Calculated density of states near the Fermi level and volume per atom of crystals of space group R-3m

Here the density of states near the Fermi level and volume per atom of 11 crystals of space group R-3m are shown. Each value was calculated in the unnamed plane-wave code, with r2SCAN as the method.

| crystal | DOS within 0.2 eV of the Fermi level (states/eV per atom) | volume per atom (Å³) |
|---|---|---|
| Cd2PCl | 0.131 | 22.46 |
| Ag5I2N | 0.149 | 22.83 |
| Li5Sn2 | 0.156 | 18.05 |
| Li3Al2 | 0.182 | 16.19 |
| Ta2Al3Pt | 0.401 | 15.44 |
| ZrTi4N5 | 0.406 | 9.99 |
| Co3Au3Sn2 | 0.529 | 16.88 |
| Ni3Sn2P2 | 0.538 | 15.49 |
| ZrMoGe2 | 0.588 | 18.40 |
| Ac4CuHgGe2 | 0.876 | 29.82 |
| Ti3Mo2 | 1.175 | 16.20 |

The smallest volume per atom in this set, 9.99 Å³, belongs to ZrTi4N5, and the largest volume per atom, 29.82 Å³, belongs to Ac4CuHgGe2. From these values, no clear connection between density of states near the Fermi level and volume per atom can be drawn.